Calculated values of minimum direct gaps for crystals that contain cadmium

Using ABINIT 10.8.3 with WC, I obtained the minimum direct gaps of 10 crystals that contain cadmium, listed in the table below. Prior to these calculations, the crystal structures were relaxed with r2SCAN. Unlike the other columns, the mean atomic mass was not calculated but obtained from the formula. Calculations of this kind cannot tell whether every crystal listed here can be synthesised, and some are known only as computed structures.

| crystal | mean atomic mass (u) | minimum direct gap (eV) |
|---|---|---|
| CsCd4P3 (P4/mmm) | 84.4 | 0.41 |
| CdTe (zinc blende) | 120.0 | 0.54 |
| AlTlCdTe4 (I-4) | 122.0 | 0.57 |
| ZnCdSeS (Pmm2) | 72.2 | 0.80 |
| CdPbTeSe (P3m1) | 131.5 | 1.05 |
| AlInCdTe4 (I-4) | 109.2 | 1.25 |
| BeCdSeS (Pmm2) | 58.1 | 1.39 |
| MgCdSeS (Pmm2) | 61.9 | 1.49 |
| CsCdCl3 (cubic perovskite) | 70.3 | 2.11 |
| ZnCdSi2O6 (R3) | 33.0 | 3.16 |

In general, the mean atomic mass is lower where the minimum direct gap is larger, though not in every case. For CdPbTeSe and CsCd4P3, the trend is reversed: CdPbTeSe has the larger minimum direct gap of the two (1.05 eV and 0.41 eV), but the mean atomic mass of CdPbTeSe (131.5 u) is higher than that of CsCd4P3 (84.4 u). Of the crystals in the table, ZnCdSi2O6 has the largest minimum direct gap (3.16 eV) and CsCd4P3 the smallest (0.41 eV).